# Formation energy and volume per atom of crystals that contain antimony, calculated values

I computed the formation energy and volume per atom for 13 crystals that contain antimony with MACE-MPA-0, using MACE, and collect the results in the following table. I obtained the mean atomic mass from the formula of each crystal, not from the calculations.

```
crystal              formation energy (eV/atom)  mean atomic mass (u)  volume per atom (Å³)
InSbO4 (P-4m2)                          −1.4577                    50                 11.62
Sb2O5 (Cmmm)                            −1.3573                    46                 14.21
Li2CuSb (F-43m)                         −0.4229                    50                 15.70
Li8Ag4BiSb3 (P-43m)                     −0.4319                    66                 18.55
InB6Sb5P2 (R3m)                          0.2531                    61                 18.69
LiSbS2 (P4/mmm)                         −0.6305                    48                 19.98
In4B2Sb5N (P3m1)                         0.2082                    92                 24.44
ZnSb (Pbca)                             −0.0209                    94                 25.52
Al6Sb3As2P (P31m)                       −0.3058                    59                 25.86
AlSb3As4 (Pmm2)                         −0.0278                    86                 26.05
Si2Sb2O (I4/mmm)                        −0.3988                    63                 27.35
Al2Ga2InSb5 (Imm2)                      −0.1524                    92                 30.99
ZnSnSb2 (R3m)                           −0.0283                   107                 32.22
```

In most cases, the crystal with the larger volume per atom also has the higher mean atomic mass. One counterexample is Si2Sb2O compared with In4B2Sb5N. Its volume per atom is larger (27.35 Å³ versus 24.44 Å³), while its mean atomic mass is lower (63 u versus 92 u). The volume per atom is largest for ZnSnSb2, with 32.22 Å³, and smallest for InSbO4, with 11.62 Å³. I average the volume per atom separately: 27.63 Å³ for the 3 crystals that contain aluminium, and 20.83 Å³ for the rest.